Calculated minimum direct gap, formation energy and mean nearest-neighbour distance of crystals of space group R-3m

We report the minimum direct gap, formation energy and mean nearest-neighbour distance of 15 crystals of space group R-3m, calculated at the r2SCAN level with VASP 6.6.1.

| crystal | minimum direct gap (eV) | formation energy (eV/atom) | mean nearest-neighbour distance (Å) |
|---|---|---|---|
| Zn2Al3GaO8 | 4.32 | -2.72 | 1.9251 |
| BaZnO2 | 3.48 | -2.13 | 1.9902 |
| CsLuS2 | 3.14 | -2.09 | 2.9085 |
| GeSnO4 | 2.81 | -1.50 | 1.7683 |
| MgHgO2 | 2.79 | -1.70 | 2.0246 |
| AlAuS2 | 2.48 | -0.87 | 2.3253 |
| Li4IN | 2.46 | -0.80 | 2.1590 |
| Ca2PI | 2.25 | -1.69 | 2.9913 |
| NaCuBr2 | 1.86 | -1.06 | 2.7663 |
| Li4HgP2 | 1.79 | -0.64 | 2.4809 |
| ZnSnN2 | 1.30 | 0.13 | 2.2243 |
| Ga4I7 | 1.10 | -0.55 | 2.7869 |
| Pb5Se3S2 | 0.64 | -0.70 | 3.0314 |
| Cd2SeS | 0.34 | -0.67 | 2.7738 |
| Ge4TeS3 | 0.15 | -0.08 | 2.7471 |

- Across the set, formation energy spans -2.72 eV/atom (Zn2Al3GaO8) to 0.13 eV/atom (ZnSnN2).
- The data show a tendency for formation energy to be lower where minimum direct gap is larger.
- This does not hold for ZnSnN2 and Cd2SeS: ZnSnN2 has the larger minimum direct gap (1.30 eV against 0.34 eV), but its formation energy is higher (0.13 eV/atom against -0.67 eV/atom).
- A mean formation energy of -2.01 eV/atom is found for the 4 crystals that contain oxygen. The remaining crystals average -0.82 eV/atom.